### Elastic constant C12 and shear modulus of elemental crystals

For 11 elemental crystals, the table reports the elastic constant C12 and shear modulus. These are calculated values: SIESTA 5.4.2 was used with LDA throughout.

| crystal | C12 (GPa) | shear modulus (GPa) |
|---|---|---|
| Pb (fcc) | 45 | 9.38 |
| Sn (I4/mmm) | 53 | 13.14 |
| Bi (Pm-3m) | 12 | 19.93 |
| Al (hcp) | 60 | 21.93 |
| Mg (R-3m) | 31 | 22.70 |
| Mg (hcp) | 29 | 23.16 |
| Sn (P6_3/mmc) | 32 | 24.37 |
| Se (P3_121) | 19 | 27.92 |
| Sb (R-3m) | 29 | 31.42 |
| Ge (P6_3/mmc) | 37 | 47.39 |
| C (R-3m) | 221 | 114.71 |

Of all crystals in the table, C has the highest elastic constant C12 (221 GPa) and Bi the lowest (12 GPa). In this table, the elastic constant C12 and the shear modulus show no clear relation to each other.